Calculated volume per atom and density of crystals of three elements

The volume per atom and density given here for 10 crystals of three elements are calculated values (PBEsol, VASP 6.6.1). Unlike the other columns, the mean atomic mass was derived from the formula.

| crystal | volume per atom (Å³) | density (g/cm³) | mean atomic mass (u) |
|---|---|---|---|
| Pb3Te2Se (C2/c) | 31.739 | 8.33 | 159 |
| Hf2MnCo (P4/mmm) | 14.940 | 13.08 | 118 |
| Al2Cu3Ag3 (R-3m) | 14.158 | 8.33 | 71 |
| TiMo2N (P6_3/mmc) | 13.399 | 7.86 | 63 |
| LuAlO3 (Imma) | 9.930 | 8.36 | 50 |
| Li2CdGe (Heusler) | 15.946 | 5.18 | 50 |
| Na6ZnCd2 (C2/m) | 28.135 | 2.81 | 48 |
| WSiO4 (F-43m) | 22.230 | 3.44 | 46 |
| MgCu7O8 (Pm) | 11.170 | 5.55 | 37 |
| LiNbN2 (R-3m) | 10.190 | 5.21 | 32 |

For most pairs of crystals in the table, the one with the higher density also has the higher mean atomic mass. Compared with Na6ZnCd2, LiNbN2 has a higher density (5.21 g/cm³ against 2.81 g/cm³) and nevertheless a lower mean atomic mass (32 u against 48 u). The volume per atom is 28.135 Å³ for Na6ZnCd2 and 10.190 Å³ for LiNbN2. This difference outweighs the higher mean atomic mass of Na6ZnCd2, which is therefore the less dense of the two. Pb3Te2Se and LuAlO3 have nearly the same density (8.33 g/cm³ and 8.36 g/cm³) but clearly different values of mean atomic mass (159 u and 50 u). The highest density in the table is found for Hf2MnCo, with 13.08 g/cm³. The lowest density is that of Na6ZnCd2, with 2.81 g/cm³.